This table contains 10 crystals of two elements. Their bulk modulus, density and Poisson's ratio were computed with SevenNet-l3i5 in SevenNet 0.13.0.

```
crystal	structure	bulk modulus (GPa)	density (g/cm³)	Poisson's ratio
SrCa3	Cu3Au type	14	1.9	0.295
Si7Sn5	P3m1	58	4.1	0.304
ZrO2	I4_1/amd	175	4.6	0.402
ZrSi	Cmcm	117	5.6	0.274
VZn3	Cu3Au type	131	7.3	0.349
PbTe	rock salt	39	7.8	0.269
GdBi	rock salt	47	9.2	0.318
FeRu	C2/m	274	10.6	0.339
AuPd3	Cu3Au type	157	13.3	0.367
IrRu	P-3m1	337	17.1	0.367
```

With 0.402, the Poisson's ratio of ZrO2 is the highest in the table. That of PbTe, 0.269, is the lowest. Crystals with a higher bulk modulus tend to have a higher Poisson's ratio as well. The tendency is not followed by ZrSi and GdBi. Although the bulk modulus of ZrSi is higher (117 GPa against 47 GPa), its Poisson's ratio is lower than that of GdBi (0.274 against 0.318).